Crystals that contain gold and their calculated Fermi velocity and maximum atomic spin moment

For 11 crystals that contain gold, we calculated the Fermi velocity and maximum atomic spin moment with LDA, using SIESTA. The results are collected in the table below. Prior to these calculations, the structures were relaxed with PBE.

| crystal | structure | mean Fermi velocity (×10⁵ m/s) | max. spin moment of an atom (μB) |
|---|---|---|---|
| MnAlAu2 | Heusler | 7.825 | 3.720 |
| Mn2Au | I4/mmm | 3.646 | 3.382 |
| FeAu3 | C2/m | 3.533 | 3.074 |
| Co2Au | I4/mmm | 3.257 | 1.663 |
| Ni2AgAu | C2/m | 2.688 | 0.403 |
| MnAuIr2 | Pmm2 | 2.658 | 3.462 |
| CoAgAu2 | Pmm2 | 2.573 | 1.764 |
| MnFe2Au | Pmm2 | 2.570 | 3.409 |
| MnNi2Au | Pmm2 | 2.296 | 3.588 |
| MnCo2Au | Pmm2 | 2.268 | 3.471 |
| Ni2AuIr | Pmmm | 1.876 | 0.000 |

The Fermi velocity does not follow the maximum atomic spin moment in any evident way here.